Maximum zone-centre phonon frequency without LO shift, density and minimum optical phonon frequency of crystals that contain silicon

The table covers 15 crystals that contain silicon. Each row gives the maximum zone-centre phonon frequency without LO shift, density and minimum optical phonon frequency as calculated with SevenNet-l3i5 in SevenNet 0.13.0.

```json
[
  {"crystal": "KGaSiO4 (P6_3)", "max. phonon at Γ, no LO shift (cm⁻¹)": 1047, "density (g/cm³)": 3.1, "min. optical phonon at Γ (cm⁻¹)": -32},
  {"crystal": "TiSiO4 (Pmn2_1)", "max. phonon at Γ, no LO shift (cm⁻¹)": 857, "density (g/cm³)": 4.1, "min. optical phonon at Γ (cm⁻¹)": 129},
  {"crystal": "ZrSiO4 (I-4m2)", "max. phonon at Γ, no LO shift (cm⁻¹)": 760, "density (g/cm³)": 4.3, "min. optical phonon at Γ (cm⁻¹)": -116},
  {"crystal": "Y4SiO8 (C2/m)", "max. phonon at Γ, no LO shift (cm⁻¹)": 910, "density (g/cm³)": 4.6, "min. optical phonon at Γ (cm⁻¹)": -414},
  {"crystal": "NbMoSi3C5 (P3m1)", "max. phonon at Γ, no LO shift (cm⁻¹)": 864, "density (g/cm³)": 4.8, "min. optical phonon at Γ (cm⁻¹)": 37},
  {"crystal": "Ti2Co2NiSi4 (P3m1)", "max. phonon at Γ, no LO shift (cm⁻¹)": 399, "density (g/cm³)": 5.0, "min. optical phonon at Γ (cm⁻¹)": 91},
  {"crystal": "HfNbVSi6 (P2)", "max. phonon at Γ, no LO shift (cm⁻¹)": 409, "density (g/cm³)": 6.2, "min. optical phonon at Γ (cm⁻¹)": 94},
  {"crystal": "TiCo2NiSi2 (Pmn2_1)", "max. phonon at Γ, no LO shift (cm⁻¹)": 440, "density (g/cm³)": 6.5, "min. optical phonon at Γ (cm⁻¹)": 76},
  {"crystal": "TaVSi4 (Amm2)", "max. phonon at Γ, no LO shift (cm⁻¹)": 454, "density (g/cm³)": 6.8, "min. optical phonon at Γ (cm⁻¹)": 75},
  {"crystal": "Mn2FeSi (Heusler)", "max. phonon at Γ, no LO shift (cm⁻¹)": 327, "density (g/cm³)": 7.3, "min. optical phonon at Γ (cm⁻¹)": 177},
  {"crystal": "NiPd3Ru2Si3 (Pm)", "max. phonon at Γ, no LO shift (cm⁻¹)": 385, "density (g/cm³)": 8.9, "min. optical phonon at Γ (cm⁻¹)": 71},
  {"crystal": "ThTc2Si2 (I4/mmm)", "max. phonon at Γ, no LO shift (cm⁻¹)": 339, "density (g/cm³)": 9.0, "min. optical phonon at Γ (cm⁻¹)": 57},
  {"crystal": "WSi2 (I4/mmm)", "max. phonon at Γ, no LO shift (cm⁻¹)": 487, "density (g/cm³)": 9.7, "min. optical phonon at Γ (cm⁻¹)": 231},
  {"crystal": "ZrTaW2Si4 (Pm)", "max. phonon at Γ, no LO shift (cm⁻¹)": 461, "density (g/cm³)": 10.2, "min. optical phonon at Γ (cm⁻¹)": 79},
  {"crystal": "PdPtIr2Si4 (Pm)", "max. phonon at Γ, no LO shift (cm⁻¹)": 394, "density (g/cm³)": 11.1, "min. optical phonon at Γ (cm⁻¹)": 34}
]
```

There is a tendency for the maximum zone-centre phonon frequency without LO shift to be lower where the density is higher. An exception to this is WSi2 compared with Ti2Co2NiSi4. Its density is higher (9.7 g/cm³ against 5.0 g/cm³), and still its maximum zone-centre phonon frequency without LO shift (487 cm⁻¹) is higher than that of Ti2Co2NiSi4 (399 cm⁻¹). Of these crystals, 4 contain oxygen. Their mean density is 4.0 g/cm³, while the others have a mean of 7.8 g/cm³. Negative entries in this table are imaginary frequencies written with a minus sign. Their presence shows that the structure is not stable as given. Keep in mind that these calculations say nothing about whether each crystal can be made. Some of them exist only on paper.